### Crystals of space group Pm-3m: density and volume per atom

Quantum ESPRESSO was used with WC for all entries. The table holds density and volume per atom. It covers 13 crystals of space group Pm-3m.

```
crystal,density (g/cm³),volume per atom (Å³)
WO,14.261,11.63
PdCu3N,9.218,11.21
Y3TlC,6.956,23.07
ScGe4Sn3,6.297,22.80
Sc3InO,5.195,16.99
Ca3PbO,5.160,22.11
Ti3AlN,4.479,13.69
Ti3AlC,4.258,14.24
Ca3SnO,3.886,21.79
Ti3AlSi,3.490,18.91
Ca3GeO,3.406,20.36
Ca3SiO,2.697,20.23
CaB6,2.468,10.09
```

Sort the crystals by volume per atom. The density then shows no clear order. Here is the rule for density. Divide the mean atomic mass by the volume per atom. Use u for mass and Å³ for volume. Then a factor of 1.6605 converts to g/cm³. The top value of the volume per atom belongs to Y3TlC: 23.07 Å³. The bottom value belongs to CaB6: 10.09 Å³.